## Calculated change in volume per atom and density of states near the Fermi level of point defects in crystals that contain carbon

This table contains the change in volume per atom and density of states near the Fermi level of 12 point defects in crystals that contain carbon. All values were obtained from calculations with r2SCAN in VASP 6.6.1.

| crystal | crystal structure | defect | change in volume (%) | DOS within 0.4 eV of the Fermi level (states/eV per atom) |
|---|---|---|---|---|
| GeSn3C2 | P6_3mc | 16.7% Ga | -4.83 | 0.1 |
| Si2GeSnC2 | I-4m2 | P-doped, cell of 30 atoms | -3.43 | 0.1 |
| Nb4C3N | P-6m2 | 12.5% W | -1.40 | 0.6 |
| Hf2TiCN2 | P-3m1 | Nb-doped, cell of 24 atoms | -0.77 | 0.3 |
| HfTaC2 | R-3m | 14.3% W | -0.59 | 0.3 |
| HfTaNbC3 | I4mm | Ti-doped, cell of 30 atoms | -0.47 | 0.3 |
| Ta2NbC3 | P-6m2 | O-doped, cell of 36 atoms | -0.23 | 0.4 |
| Si4Ge3C | R3m | 6.25% In | 1.91 | 0.1 |
| ScTaC2 | Pmmn | 25% B | 2.77 | 0.3 |
| Ti2GeC | P6_3/mmc | 12.5% Si | 3.38 | 0.4 |
| Nb2VCN2 | P-6m2 | Sb-doped, cell of 24 atoms | 3.94 | 0.4 |
| Si5Ge2C3 | I-4m2 | 20% In | 7.03 | 0.1 |

Of the crystals in the table, Si5Ge2C3 with 20% In has the largest change in volume per atom (7.03 %) and GeSn3C2 with 16.7% Ga the smallest (-4.83 %). No clear connection between the change in volume per atom and the density of states near the Fermi level can be discerned in these data.